**Computed formation energy, band gap and volume per atom of crystals that contain hydrogen**

For 10 crystals that contain hydrogen we calculated the formation energy, band gap and volume per atom with PBEsol in VASP 6.6.1, and the results are gathered in the table below.

```
crystal,structure,formation energy (eV/atom),band gap (eV),volume per atom (Å³)
Ca2PH3O6,P-62m,-2.0308,1.29,10.236
LiAg2H6,P321,0.2151,0.00,8.862
LiCuH2,P4/mmm,-0.1336,0.00,7.740
WSnH2O6,R-3,-1.5073,2.20,8.900
HfTiH4,P4/nmm,-0.5905,0.00,7.725
BaAlAgH6,F-43m,-0.1869,0.00,12.514
HfH2,fluorite,-0.5774,0.00,8.500
MgHfH3,Cmcm,-0.2405,0.00,10.015
LaH3O3,P6_3/m,-2.0294,3.68,9.824
SiH4,Cmcm,0.3616,0.00,6.796
```

Sorting the table by band gap shows the formation energy mostly falling, so crystals with a larger band gap usually have a lower formation energy. The tendency does not hold for WSnH2O6 and Ca2PH3O6. Although the band gap of WSnH2O6 is larger (2.20 eV against 1.29 eV), its formation energy is higher than that of Ca2PH3O6 (-1.5073 eV/atom against -2.0308 eV/atom). Looking at the formation energy, the values span from -2.0308 eV/atom for Ca2PH3O6 to 0.3616 eV/atom for SiH4. Splitting the table helps here: the 3 crystals that contain oxygen reach a mean formation energy of -1.8558 eV/atom, and the remaining ones -0.1646 eV/atom.